The table holds 11 crystals of three elements with their Debye temperature, band gap, maximum zone-centre phonon frequency without LO shift and volume per atom, all calculated with PBEsol using Quantum ESPRESSO 7.5. PBEsol tends to give band gaps smaller than the measured values.

```
crystal                    elastic Debye temperature (K)  band gap (eV)  max. phonon at Γ, no LO shift (cm⁻¹)  volume per atom (Å³)
KTlBr2 (P-3m1)                                    123.70          3.059                                126.39                  35.1
ZnHgSe2 (P3m1)                                    187.36          0.000                                207.59                  25.5
Zn2CdS3 (P3m1)                                    294.48          1.394                                339.90                  20.9
LiAlAu2 (Heusler)                                 245.34          0.000                                381.29                  14.9
CsZnF3 (cubic perovskite)                         339.10          3.712                                303.17                  14.8
NaReO4 (I4_1/a)                                   217.99          3.661                                975.25                  13.9
NaNO3 (R-3c)                                      352.25          3.050                               1394.94                  12.5
GePbO4 (Cmmm)                                     383.72          0.000                                708.15                  11.7
Co3PtSi4 (R3)                                     469.37          0.000                                405.62                  11.4
Sc3AlN4 (I4/mmm)                                  932.11          0.269                                595.37                  10.5
Mg2FeH6 (Fm-3m)                                   808.51          1.810                               1919.01                   7.1
```

The Debye temperature runs from 123.70 K for KTlBr2 up to 932.11 K for Sc3AlN4. I see a tendency for the Debye temperature to be lower where the volume per atom is larger. I note Zn2CdS3 as an exception. Against NaReO4, it has the larger volume per atom (20.9 Å³ against 13.9 Å³), while its Debye temperature is higher (294.48 K against 217.99 K).